## Crystals of space group Cmcm, computed bulk modulus and shear modulus

Calculations with PBEsol in the unnamed code were carried out for 12 crystals of space group Cmcm. The table gives the resulting bulk modulus and shear modulus.

| crystal | bulk modulus (GPa) | shear modulus (GPa) |
|---|---|---|
| Zr2HfAlN | 149.48 | 95.3 |
| YMn2GeC | 157.03 | 81.2 |
| ScZnCu | 101.97 | 43.5 |
| YBiSeO2 | 84.87 | 34.8 |
| SrCuSO | 62.99 | 31.4 |
| Y2TlCuS4 | 62.36 | 31.1 |
| MnSeO4 | 60.27 | 30.3 |
| Li2CrO4 | 54.86 | 26.8 |
| ThNaCuS3 | 38.23 | 18.2 |
| ThRbCuS3 | 34.47 | 17.6 |
| SrBiClO2 | 44.81 | 16.5 |
| InCl | 21.65 | 8.5 |

The highest bulk modulus in the table belongs to YMn2GeC, at 157.03 GPa. The lowest belongs to InCl, at 21.65 GPa. On the whole, the bulk modulus is higher where the shear modulus is higher, though the tendency is not strict.

The tendency does not hold for Zr2HfAlN and YMn2GeC. Although the shear modulus of Zr2HfAlN is higher (95.3 GPa, compared with 81.2 GPa), its bulk modulus of 149.48 GPa is lower than the 157.03 GPa of YMn2GeC. Averaged over the 3 crystals that contain yttrium, the bulk modulus is 101.42 GPa. For the others the average is 63.19 GPa.

It should be recorded that these results do not show which of the crystals can actually be prepared. Some are known only from calculation.